**Crystals of three elements: densities of states near the Fermi level**

For 13 crystals of three elements, the densities of states near the Fermi level listed here come from calculations with PW91, carried out in SIESTA. Before these calculations, the crystal structures had been relaxed with a different method, LDA. The mean atomic mass listed in the table is not a result of the calculations. It follows directly from the chemical formula.

| crystal | structure | mean atomic mass (u) | DOS within 0.2 eV of the Fermi level (states/eV per atom) |
|---|---|---|---|
| CoCuAg | I4mm | 77 | 0.9 |
| TiSiGe | Fdd2 | 50 | 0.3 |
| TiNbCu4 | F-43m | 66 | 1.6 |
| CaMnO3 | cubic perovskite | 29 | 0.2 |
| FeCoNi | Imm2 | 58 | 1.0 |
| Al3AsN4 | P-43m | 26 | 0.2 |
| Co2NiGe2 | P3m1 | 64 | 0.8 |
| TaNb3N4 | P3m1 | 64 | 0.6 |
| Cu3PdAs2 | P-4m2 | 74 | 0.3 |
| Si2Ge3C | Imm2 | 48 | 0.0 |
| Pt3IrMo4 | Pmm2 | 145 | 0.6 |
| Al3InC3 | P-6m2 | 33 | 0.3 |
| Al3SbN4 | P-43m | 32 | 0.3 |

Si2Ge3C has the lowest density of states near the Fermi level in the table (0.0 states/eV per atom), and TiNbCu4 the highest (1.6 states/eV per atom). There is a general trend linking the two properties. Crystals whose density of states near the Fermi level is higher mostly have a mean atomic mass that is higher too. FeCoNi and Cu3PdAs2 go against the tendency: FeCoNi has the higher density of states near the Fermi level of the two (1.0 states/eV per atom against 0.3 states/eV per atom), while its mean atomic mass is lower (58 u against 74 u). The 3 crystals in the table that contain copper have a mean density of states near the Fermi level of 0.9 states/eV per atom, compared with 0.4 states/eV per atom for the rest.